### Density and volume per atom of crystals that contain tellurium

For 8 crystals that contain tellurium, the density and volume per atom listed here come from calculations with MN15, carried out in VASP. The mean atomic mass listed in the table is not a result of the calculations. It follows directly from the chemical formula.

```
crystal       structure  density (g/cm³)  volume per atom (Å³)  mean atomic mass (u)
Ga2Cu2Te3S           C2              5.7                  25.0                    85
MgCu2GeTe4        I-42m              5.4                  28.5                    92
InAgTeSe     I2_12_12_1              5.9                  30.4                   107
ZrTeO            P4/nmm              6.6                  19.8                    78
CdCu2GeTe4        I-42m              6.0                  28.5                   103
ZnCu2GeTe4        I-42m              5.9                  27.3                    97
CdTe        zinc blende              5.8                  34.4                   120
Cu2HgGeTe4        I-42m              6.6                  28.5                   114
```

Knowing the volume per atom of a crystal here says little about its density, as the two do not follow each other in any clear way. The density of a crystal is its mean atomic mass divided by its volume per atom. If the mass is given in u and the volume in Å³, the quotient times 1.6605 yields g/cm³.